Below are 10 point defects in crystals that contain boron. For each one, the table shows the density of states near the Fermi level and maximum atomic spin moment that come out of our PBEsol calculations in Quantum ESPRESSO.

| crystal | crystal structure | defect | DOS within 0.4 eV of the Fermi level (states/eV per atom) | max. spin moment of an atom (μB) |
|---|---|---|---|---|
| YCo4B | P6/mmm | Hf-doped, cell of 36 atoms | 1.1 | 1.5 |
| Co2B | I4/mcm | O-doped, cell of 24 atoms | 1.1 | 1.2 |
| CoNiB | Fmmm | B vacancy, −2.4% biaxial strain in the (100) plane, cell of 23 atoms | 0.9 | 1.1 |
| Fe2B | I4/mcm | 25% Mn | 0.9 | 1.8 |
| MnCrB2 | Amm2 | Cr vacancy, cell of 23 atoms | 0.8 | 1.3 |
| Fe3CoB4 | Amm2 | Ni-doped, cell of 24 atoms | 0.7 | 0.9 |
| Fe3NiB4 | Pm | 25% C | 0.7 | 0.7 |
| Mn2AlB2 | Cmmm | Cu-doped, cell of 25 atoms | 0.5 | 0.5 |
| CrFeB4 | P-6m2 | Mn-doped, cell of 24 atoms | 0.5 | 0.1 |
| FeB4 | Pnnm | 12.5% P | 0.4 | 0.5 |

The table shows a clear tendency. Crystals whose density of states near the Fermi level is higher mostly have a maximum atomic spin moment that is larger too. O-doped Co2B breaks this: its density of states near the Fermi level is 1.1 states/eV per atom against 0.9 states/eV per atom for Fe2B with 25% Mn, so it has the higher density of states near the Fermi level, yet its maximum atomic spin moment of 1.2 μB is smaller than the 1.8 μB of Fe2B with 25% Mn. Of all these crystals, Mn-doped CrFeB4 shows the smallest maximum atomic spin moment at 0.1 μB, while Fe2B with 25% Mn reaches 1.8 μB, the largest maximum atomic spin moment here.